The following table gathers calculated electron affinity, ionisation energy and minimum direct gap for 8 single layers. The calculations were performed in GPAW 26.7.0 with local orbitals at the LDA level. All structures had been relaxed beforehand at the r2SCAN level.

```json
[
  {"crystal": "MgGeBr6", "electron affinity (eV)": 5.6, "ionisation energy (eV)": 7.1, "minimum direct gap (eV)": 1.5},
  {"crystal": "CdMoSeO6", "electron affinity (eV)": 5.5, "ionisation energy (eV)": 8.6, "minimum direct gap (eV)": 3.3},
  {"crystal": "CdGeBr6", "electron affinity (eV)": 5.5, "ionisation energy (eV)": 6.9, "minimum direct gap (eV)": 1.4},
  {"crystal": "ZnGeBr6", "electron affinity (eV)": 5.4, "ionisation energy (eV)": 6.8, "minimum direct gap (eV)": 1.4},
  {"crystal": "HgGeBr6", "electron affinity (eV)": 5.4, "ionisation energy (eV)": 6.7, "minimum direct gap (eV)": 1.3},
  {"crystal": "InSe", "electron affinity (eV)": 4.6, "ionisation energy (eV)": 5.9, "minimum direct gap (eV)": 1.4},
  {"crystal": "GaSe", "electron affinity (eV)": 3.9, "ionisation energy (eV)": 5.8, "minimum direct gap (eV)": 1.9},
  {"crystal": "AlSe", "electron affinity (eV)": 3.8, "ionisation energy (eV)": 5.7, "minimum direct gap (eV)": 2.6}
]
```

As far as these crystals are concerned, the electron affinity and the minimum direct gap seem to vary independently. For the other crystals the mean minimum direct gap is 1.4 eV, while for the 4 that contain selenium it is 2.3 eV.